The effective hole mass and effective electron mass of 20 crystals of space group P3m1 were computed at the r2SCAN level with GPAW 26.7.0. The table below gives the results. The calculations used structures relaxed beforehand with PBEsol. The mean atomic masses were derived from the formulas alone.

\begin{tabular}{lrrr}
\hline
crystal & mean atomic mass (u) & hole mass (mₑ) & electron mass (mₑ) \\
\hline
MgZnCd2O4 & 47.31 & 0.586 & 0.166 \\
AlBP2 & 24.93 & 0.412 & 0.284 \\
InBN2 & 38.41 & 0.428 & 0.200 \\
AlGa2Sb3 & 88.62 & 0.104 & 0.049 \\
YScN2 & 40.47 & 0.460 & 0.655 \\
AlGa2As3 & 65.20 & 0.162 & 0.077 \\
Al5InP6 & 36.30 & 0.403 & 0.336 \\
GaInBP3 & 48.05 & 0.240 & 0.170 \\
AlGa2P3 & 43.23 & 0.264 & 0.362 \\
AlGaInN3 & 42.26 & 0.582 & 0.190 \\
ZnCdTe2 & 108.25 & 0.284 & 0.109 \\
Ga4InBN6 & 40.71 & 0.645 & 0.217 \\
LaLuO3 & 72.38 & 1.252 & 1.127 \\
Al2SbAs & 62.66 & 0.266 & 0.136 \\
Zn2Hg2SeS3 & 88.39 & 0.265 & 0.094 \\
CsTiTlBr6 & 96.06 & 1.292 & 2.054 \\
GaAlN2 & 31.18 & 0.717 & 0.249 \\
LaScO3 & 46.37 & 2.019 & 1.015 \\
Ga2InAsP2 & 65.19 & 0.174 & 0.096 \\
Al3SbAs2 & 58.76 & 0.258 & 0.332 \\
\hline
\end{tabular}

The effective hole mass was largest for LaScO3, with 2.019 mₑ, and smallest for AlGa2Sb3, with 0.104 mₑ. Where the effective electron mass was larger, the effective hole mass was usually larger too. AlGa2P3 and MgZnCd2O4 went against this tendency. AlGa2P3 had the larger effective electron mass (0.362 mₑ against 0.166 mₑ), yet its effective hole mass (0.264 mₑ) was smaller than that of MgZnCd2O4 (0.586 mₑ). Likewise, Al3SbAs2 showed the larger effective electron mass (0.332 mₑ, compared with 0.190 mₑ for AlGaInN3), while its effective hole mass was smaller (0.258 mₑ, compared with 0.582 mₑ). Averaged over the 3 crystals that contain oxygen, the effective hole mass was 1.286 mₑ, against 0.409 mₑ for the rest.